## Crystals of three elements and their calculated volume per atom and density

The following table reports calculated values of the volume per atom and density for 15 crystals of three elements, obtained at the PBE level in VASP. The column of mean atomic masses derives from the formulas and not from the calculations.

| crystal | volume per atom (Å³) | mean atomic mass (u) | density (g/cm³) |
|---|---|---|---|
| ZrAl2N3 (I-4m2) | 12.3 | 31.20 | 4.23 |
| Mg3SnN2 (P6/mmm) | 14.3 | 36.61 | 4.25 |
| InRuS3 (R3m) | 20.5 | 62.41 | 5.05 |
| Ge2Sb2Se (P4/mmm) | 28.3 | 93.55 | 5.48 |
| Sc2SnSe5 (I4/mmm) | 22.1 | 75.43 | 5.66 |
| NiCu2O3 (P6/mmm) | 10.8 | 38.96 | 6.01 |
| Zr2TiN3 (P-3m1) | 11.3 | 45.39 | 6.67 |
| ZrTlF3 (P4bm) | 17.2 | 70.52 | 6.79 |
| YZn3Hg (Pm-3m) | 23.7 | 97.13 | 6.80 |
| HfNiP2 (P6/mmm) | 17.5 | 74.78 | 7.10 |
| TaWSi4 (P-6m2) | 18.6 | 79.52 | 7.12 |
| CeGa3B (I4mm) | 16.7 | 72.02 | 7.15 |
| RuMoB4 (P6/mmm) | 8.7 | 40.04 | 7.62 |
| Pb3Te2Se (P-3m1) | 33.5 | 159.30 | 7.89 |
| LaPt3P (P4/nmm) | 18.7 | 151.02 | 13.40 |

- At one end of the range of volumes per atom stands Pb3Te2Se with 33.5 Å³, at the other RuMoB4 with 8.7 Å³.
- On the whole, the mean atomic mass and the volume per atom rise together: where the mean atomic mass is higher, the volume per atom is usually larger too.
- One departure from the trend concerns HfNiP2 and InRuS3. Although the mean atomic mass of HfNiP2 is higher, at 74.78 u compared with 62.41 u, its volume per atom is smaller, 17.5 Å³ against 20.5 Å³.

As is usual for PBE, the calculated volumes are likely to be slightly larger than measured values, and the densities correspondingly slightly too low.